Crystals of three elements: calculated bulk modulus, Debye temperature and density

Listed below are 10 crystals of three elements together with their bulk modulus, Debye temperature and density, as calculated with PET-OMat-S in UPET.

```
crystal,structure,bulk modulus (GPa),elastic Debye temperature (K),density (g/cm³)
TaNbN2,Cmc2_1,332.31,653.56,11.358
Nb2W3Mo2,C2/m,246.11,349.85,13.297
ZrHfN2,P4/nmm,244.90,517.95,10.391
Co2CuPt,Pmmm,184.36,366.38,12.531
TiTaSi4,P2/c,159.06,570.15,6.536
Nb2Cu3Ag,R-3m,148.49,329.06,8.955
CrCoGe2,P2_1,140.10,424.01,8.064
InB3P4,P-4m2,116.36,564.46,3.856
Co5AuSn6,P-3m1,98.54,256.52,9.136
Li2CuPb,F-43m,44.82,240.36,7.035
```

Of the crystals in the table, TaNbN2 has the highest bulk modulus, at 332.31 GPa, and Li2CuPb the lowest, at 44.82 GPa. There is a general tendency for the bulk modulus to be higher where the density is higher. One exception is Co5AuSn6: its density of 9.136 g/cm³ is higher than that of TiTaSi4 (6.536 g/cm³), but its bulk modulus, 98.54 GPa, is lower than the 159.06 GPa of TiTaSi4. Another case is Li2CuPb compared with InB3P4. Although Li2CuPb has a higher density (7.035 g/cm³ versus 3.856 g/cm³), its bulk modulus (44.82 GPa) is lower than that of InB3P4 (116.36 GPa). The 3 crystals that contain niobium have a mean bulk modulus of 242.30 GPa, the others one of 141.16 GPa.